## Crystals of space group P3m1, minimum direct gaps

Calculated values of the minimum direct gaps follow for 8 crystals of space group P3m1. The method is vdW-DF-cx, and the program is SIESTA. The geometries come from an earlier relaxation with r2SCAN. The mean atomic mass is not a calculated result. It follows from the formula.

```
crystal,minimum direct gap (eV),mean atomic mass (u)
GaInP2,0.653,62
Al3SbAs2,0.729,59
Al4SbAs2P,0.594,51
ZnS,2.356,49
ScInO3,2.142,42
GaBN2,3.506,27
ScAl3N4,2.958,23
Al2BN3,4.677,18
```

A higher mean atomic mass generally goes with a smaller minimum direct gap. An exception: GaInP2, with a higher mean atomic mass than Al4SbAs2P (62 u against 51 u), has a minimum direct gap of 0.653 eV, which is larger than the 0.594 eV of Al4SbAs2P. The 3 crystals that contain nitrogen have a mean minimum direct gap of 3.714 eV. The others have a mean of 1.295 eV.